**Crystals of three elements: elastic constant C13, elastic constant C12 and longitudinal speed of sound**

Here you will find 13 crystals of three elements, each with its elastic constant C13, elastic constant C12 and longitudinal speed of sound. None of these values are measured. They come from PET-OMat-S calculations run in UPET.

| crystal | structure | C13 (GPa) | C12 (GPa) | longitudinal speed of sound (km/s) |
|---|---|---|---|---|
| Pt6Si2Ge | P-6 | 156.56 | 208.19 | 3.938 |
| Ta2W3N5 | P-6m2 | 229.92 | 188.80 | 5.936 |
| Nb6CN2 | P-31m | 178.24 | 166.90 | 6.761 |
| FeBC | P6_3mc | -0.95 | 155.68 | 7.372 |
| VGaC2 | P6_3mc | 92.94 | 136.04 | 6.714 |
| Fe2NiPt | P4/mmm | 136.82 | 135.05 | 4.936 |
| NbNiCu2 | F-43m | 167.97 | 93.62 | 4.827 |
| Mn5Ni2Pt3 | P4/mmm | 136.48 | 80.85 | 4.429 |
| Mn2Al3Co | P4/mmm | 111.90 | 73.98 | 7.070 |
| Ti2AlCu | P4mm | 103.34 | 62.35 | 6.117 |
| Cd3SeS2 | I-4m2 | 43.64 | 28.72 | 3.861 |
| MgZn2Se3 | I-4m2 | 41.88 | 23.70 | 4.327 |
| CrW2O9 | P4/mmm | -7.08 | 19.77 | 7.294 |

As a rule, the elastic constant C13 is higher where the elastic constant C12 is higher. This is a tendency, not a strict law. FeBC and Mn2Al3Co are an example where the tendency fails: the elastic constant C12 of FeBC is higher (155.68 GPa against 73.98 GPa), and still its elastic constant C13, -0.95 GPa, is lower than the 111.90 GPa found for Mn2Al3Co. Of the crystals listed, Pt6Si2Ge has the highest elastic constant C12 (208.19 GPa) and CrW2O9 the lowest (19.77 GPa).